Computed Young's modulus, refractive index, volume per atom and band gap for crystals of four elements

The Young's modulus, refractive index, volume per atom and band gap of 13 crystals of four elements are given below. Each value is a calculated result. The calculations used PBEsol in VASP. Measured band gaps are usually larger than those from PBEsol. Some of these crystals exist only on paper. Whether all of them can be made is not shown by such calculations.

```
crystal     structure  Young's modulus (GPa)  long-wavelength refractive index  volume per atom (Å³)  band gap (eV)
AlGa2AsP2          Cm                  118.9                             3.239                 21.03            1.4
ScAl2InS6          R3                  103.6                             2.895                 19.11            1.9
MgScSe2I        I-4m2                   34.1                             2.434                 28.92            1.7
Al2InB3N6        P31m                  253.2                             2.360                  8.89            3.1
BaLa2ZrO6      P2_1/c                  112.1                             2.155                 16.78            2.3
BPS2O2             C2                  100.2                             2.087                 14.92            2.6
Y2ScAlO6        P-6m2                  200.2                             2.021                 12.52            3.1
Na3CaYS4        P-43m                   32.2                             1.996                 26.70            3.0
RbK3Na4Te4      P-43m                   14.7                             1.994                 39.14            2.0
K2Li2SeS         Imma                   43.3                             1.984                 22.45            2.8
LuScP2O8        I-4m2                  198.8                             1.905                 10.97            4.5
YScP2O8         I-4m2                  185.0                             1.899                 11.19            4.3
Mg4TiSiO8        P3m1                  146.5                             1.785                 10.88            4.5
```

Al2InB3N6 has the highest Young's modulus in the table, at 253.2 GPa. RbK3Na4Te4 has the lowest, at 14.7 GPa. The volume per atom mostly falls as the Young's modulus grows. A few crystals may break this pattern. An exception: AlGa2AsP2 has a Young's modulus of 118.9 GPa, above the 100.2 GPa of BPS2O2. Its volume per atom, 21.03 Å³, is larger than the 14.92 Å³ of BPS2O2. Y2ScAlO6 and Mg4TiSiO8 likewise go against the tendency. The Young's modulus of Y2ScAlO6 (200.2 GPa) is higher than that of Mg4TiSiO8 (146.5 GPa). Even so, the volume per atom of Y2ScAlO6 (12.52 Å³) is larger than that of Mg4TiSiO8 (10.88 Å³). Split the table by whether the crystals contain aluminium. The 4 that do have a mean Young's modulus of 169.0 GPa. The rest have 96.3 GPa.